## Crystals that contain niobium and their density, volume per atom, minimum direct gap and effective electron mass

The following table gives calculated values for the density, volume per atom, minimum direct gap and effective electron mass of 6 crystals that contain niobium. All values come from r2SCAN calculations performed in VASP.

| crystal | density (g/cm³) | volume per atom (Å³) | minimum direct gap (eV) | electron mass (mₑ) |
|---|---|---|---|---|
| NbFeP (half-Heusler) | 7.07 | 14.1 | 1.47 | 0.292 |
| TaNbO5 (Cmcm) | 4.45 | 18.8 | 1.74 | 0.430 |
| NbPb2BiO6 (Amm2) | 7.94 | 17.0 | 2.17 | 0.583 |
| Sc2TaNbO8 (Immm) | 5.70 | 11.9 | 2.74 | 0.961 |
| LuNbO4 (Cmmm) | 7.16 | 12.8 | 2.82 | 0.889 |
| Sc2TaNbO8 (P2) | 5.81 | 11.7 | 4.15 | 2.033 |

The extremes of the volume per atom in this set are TaNbO5, at 18.8 Å³, and Sc2TaNbO8 (P2), at 11.7 Å³, the former being the largest and the latter the smallest. As a rule, those crystals whose volume per atom is larger have an effective electron mass that is smaller.

An exception is TaNbO5 compared with NbFeP. Its volume per atom is larger: 18.8 Å³ versus 14.1 Å³. Its effective electron mass is larger: 0.430 mₑ versus 0.292 mₑ. A similar volume per atom does not imply a similar effective electron mass: Sc2TaNbO8 (Immm) and Sc2TaNbO8 (P2) have volumes per atom of 11.9 Å³ and 11.7 Å³ but effective electron masses of 0.961 mₑ and 2.033 mₑ.